### Table of ionisation energy, band gap and electron affinity for films with (100) faces that contain oxygen

Here I have collected ionisation energy, band gap and electron affinity for 13 films with (100) faces that contain oxygen. All values were calculated with r2SCAN, using the unnamed plane-wave code. These calculations start from structures relaxed earlier with PBEsol.

| crystal | crystal structure | film | ionisation energy (eV) | band gap (eV) | electron affinity (eV) |
|---|---|---|---|---|---|
| HfTiO4(100) | C2/m | 6.0 Å | 8.04 | 4.176 | 3.859 |
| AlGa2InO6(100) | – | 13 Å, Al at the surface | 6.85 | 2.649 | 4.205 |
| ScGa2InO6(100) | – | 13 Å, Sc at the surface | 6.73 | 3.055 | 3.671 |
| HfSiO4(100) | Pmn2_1 | 4.5 Å | 6.72 | 3.498 | 3.218 |
| MgZn4O5(100) | I-4 | 10.8 Å | 6.18 | 1.598 | 4.580 |
| TiCrO4(100) | Pmn2_1 | 8.7 Å | 5.98 | 0.164 | 5.817 |
| TiVO4(100) | P-42_1m | 9.1 Å | 5.77 | 0.324 | 5.448 |
| HfVO4(100) | P2_1 | 4.8 Å | 5.72 | 0.793 | 4.925 |
| Sr2ZrHfO6(100) | I4/m | 5.7 Å | 5.50 | 4.230 | 1.273 |
| RuWO4(100) | P-42_1m | 4.8 Å | 5.24 | 0.388 | 4.855 |
| TiWO4(100) | Imm2 | 4.0 Å | 4.63 | 0.732 | 3.898 |
| NbVO4(100) | Imm2 | 7.9 Å | 4.41 | 0.186 | 4.223 |
| Ca4Bi2O(100) | I4/mmm | 9.4 Å | 3.08 | 0.382 | 2.698 |

Crystals with a larger band gap tend to have a smaller electron affinity, though not in every case. The tendency does not hold for AlGa2InO6(100) and Ca4Bi2O(100). Although AlGa2InO6(100) has the larger band gap, 2.649 eV compared with 0.382 eV, its electron affinity of 4.205 eV is larger than the 2.698 eV of Ca4Bi2O(100).